Using Quantum ESPRESSO 7.5 with PBEsol, I calculated the effective hole mass and effective electron mass of 20 crystals that contain phosphorus, and these are the values. Unlike the other columns, the mean atomic mass follows directly from the formula.

\begin{tabular}{lrrr}
\hline
crystal & hole mass (mₑ) & electron mass (mₑ) & mean atomic mass (u) \\
\hline
AlIn4AsP4 (R3m) & 0.138 & 0.1 & 69 \\
BaZn2P2 (P-3m1) & 0.212 & 0.3 & 66 \\
Ga3As2P (P3m1) & 0.115 & 0.1 & 65 \\
AlGa4As4P (Imm2) & 0.137 & 0.1 & 64 \\
Ga3InAsP3 (Cm) & 0.155 & 0.1 & 61 \\
AlGa5As4P2 (R3) & 0.178 & 0.1 & 61 \\
Al2GaIn5P8 (Fmm2) & 0.203 & 0.1 & 59 \\
SrZn2P2 (P-3m1) & 0.210 & 0.3 & 56 \\
Ga3InP4 (P3m1) & 0.258 & 0.2 & 56 \\
AlGa2In2P5 (Imm2) & 0.207 & 0.1 & 55 \\
ZnPdP4 (Pc) & 0.742 & 0.3 & 49 \\
YAlGa2P4 (Pm) & 0.957 & 0.1 & 47 \\
Al3CuP2Se2 (P-4m2) & 0.503 & 0.4 & 46 \\
Al2GaInP4 (Pm) & 0.357 & 0.3 & 45 \\
Ga3BP4 (P-43m) & 0.326 & 0.3 & 43 \\
Al4GaAs2P3 (R3m) & 0.263 & 0.3 & 42 \\
InB2PN2 (P3m1) & 0.318 & 0.2 & 33 \\
Mg6P3BrCl2 (R32) & 0.611 & 0.3 & 32 \\
Si2P2O (Cmc2\_1) & 0.689 & 0.4 & 27 \\
Li4Si2PN3 (Amm2) & 0.884 & 0.3 & 16 \\
\hline
\end{tabular}

The mean atomic mass and the effective hole mass tend to run against each other: a higher mean atomic mass mostly comes with a smaller effective hole mass. An exception to this tendency: ZnPdP4 has a mean atomic mass of 49 u, above the 33 u of InB2PN2, but its effective hole mass (0.742 mₑ) is larger than that of InB2PN2 (0.318 mₑ). Averaged over the 6 crystals that contain arsenic, the effective hole mass is 0.164 mₑ, against 0.463 mₑ for the rest. The effective hole mass ranges from 0.115 mₑ for Ga3As2P to 0.957 mₑ for YAlGa2P4.